Minimum direct gaps for a set of crystals that contain aluminium

Here are calculated values for 12 crystals that contain aluminium, covering minimum direct gaps, obtained with GLLB-SC using GPAW. The geometries used here come from an earlier relaxation with r2SCAN. The mean atomic mass does not depend on the calculations at all, as it is fixed by the formula.

```
crystal,mean atomic mass (u),minimum direct gap (eV)
Al3GaSb4 (P-43m),79.7,1.087
AlSb (P4_2/mnm),74.4,1.748
AlGa2InP4 (P-42m),50.6,2.363
AlAgSe2 (I-42d),73.2,2.578
Al3In2BN6 (Cm),33.8,2.832
AlAs (zinc blende),51.0,3.315
Sc2AlInN4 (C2/m),36.0,3.507
AlGa2N3 (P3m1),34.7,3.815
ScNb2AlO8 (C222),32.1,4.038
AlGa2N3 (Cc),34.7,4.050
ScAl3N4 (P3m1),22.7,5.308
ScAl2GaO6 (P-3m1),26.5,5.855
```

Of all the entries, ScAl2GaO6 shows the largest minimum direct gap (5.855 eV) and Al3GaSb4 the smallest (1.087 eV). The minimum direct gap and the mean atomic mass broadly run against each other here: where the first is larger, the second is usually lower. One pair that goes against the trend is Sc2AlInN4 and Al3In2BN6. The minimum direct gap is 3.507 eV for Sc2AlInN4 and 2.832 eV for Al3In2BN6, while the mean atomic mass is 36.0 u and 33.8 u, so the mean atomic mass of Sc2AlInN4 is higher despite its larger minimum direct gap. The 4 crystals that contain scandium have a mean minimum direct gap of 4.677 eV, against 2.724 eV for the rest.